The densities of states near the Fermi level given here for 13 crystals that contain silicon come from WC calculations in Elk 10.4.9. Structures had been relaxed with PBEsol before these calculations. The formula, not the calculation, gives the mean atomic mass.

| crystal | DOS within 0.2 eV of the Fermi level (states/eV per atom) | mean atomic mass (u) |
|---|---|---|
| NbSiC2 (P3m1) | 0.592 | 36 |
| Ta2CrSi6 (C222) | 0.393 | 65 |
| Pd3PtRu2Si3 (Amm2) | 0.546 | 89 |
| ZrTiNiSi3 (Amm2) | 0.741 | 47 |
| CaSi2 (R-3m) | 0.247 | 32 |
| TaNiSi (half-Heusler) | 0.734 | 89 |
| Co2Pd2PtSi5 (P4mm) | 0.500 | 67 |
| HfWSi (half-Heusler) | 0.879 | 130 |
| VRuSi (half-Heusler) | 1.478 | 60 |
| MoSiGe (P4/mmm) | 0.149 | 66 |
| LaNi2Si2 (I4/mmm) | 0.768 | 62 |
| SiPb2 (fluorite) | 0.413 | 147 |
| LuNi2Si2 (I4/mmm) | 0.595 | 70 |

The density of states near the Fermi level and the mean atomic mass show no clear relation in this table.